**Results for crystals of space group Immm that contain nitrogen: band gaps**

The table lists band gaps for 6 crystals of space group Immm that contain nitrogen, calculated with MS2 in VASP 6.6.1. Atomic positions and cell parameters were taken from a preceding PBE relaxation. The mean atomic mass follows from the chemical formula and is therefore not an output of the calculations.

| crystal | band gap (eV) | mean atomic mass (u) |
|---|---|---|
| Hf3Mo2N5 | 0.00 | 79.7 |
| Hf3Ti2N5 | 0.00 | 70.1 |
| Zr2Hf3N5 | 0.00 | 78.8 |
| Sc2AlN3 | 0.84 | 26.5 |
| Sc2InN3 | 1.42 | 41.1 |
| Y2InN3 | 1.50 | 55.8 |

For the subset of 3 crystals that contain hafnium, the average band gap is 0.00 eV. The complementary subset averages 1.25 eV. A larger band gap is mostly accompanied by a lower mean atomic mass. Y2InN3 and Sc2AlN3 deviate from this tendency. Y2InN3 has the larger band gap of the two (1.50 eV against 0.84 eV), yet its mean atomic mass is higher than that of Sc2AlN3 (55.8 u against 26.5 u).